Using r2SCAN+rVV10 as implemented in the unnamed plane-wave code, the gap between filled and empty levels and maximum atomic spin moment were calculated for 7 point defects in crystals that contain lead. The results are shown below. The atomic positions and cell shapes come from an earlier relaxation with PBEsol.

```
crystal,crystal structure,defect,gap between filled and empty levels (eV),max. spin moment of an atom (μB)
HfPbO3,Pbam,"In-doped, cell of 40 atoms",0.508,0.2
HfTiPb2O6,P4mm,"Ti vacancy, cell of 39 atoms",0.395,0.6
WPbO4,I4_1/a,"P-doped, cell of 24 atoms",0.586,0.3
PbCl2,Pnma,"Cl vacancy (4-fold site), cell of 23 atoms",0.956,0.1
BaTaAlPbO6,F-43m,"N-doped, cell of 30 atoms",0.000,0.6
Sn3PbO4,–,"Sn vacancy (site 1 of 2), sheet, cell of 31 atoms",0.588,0.1
PbClF,Pmmn,"O-doped, −2% biaxial strain in the (100) plane, cell of 24 atoms",0.047,0.4
```

Here the gap between filled and empty levels and the maximum atomic spin moment tend to move in opposite directions. Not every pair follows this. Although the Ti vacancy in HfTiPb2O6 has a larger gap between filled and empty levels than O-doped PbClF (0.395 eV against 0.047 eV), its maximum atomic spin moment is larger (0.6 μB against 0.4 μB).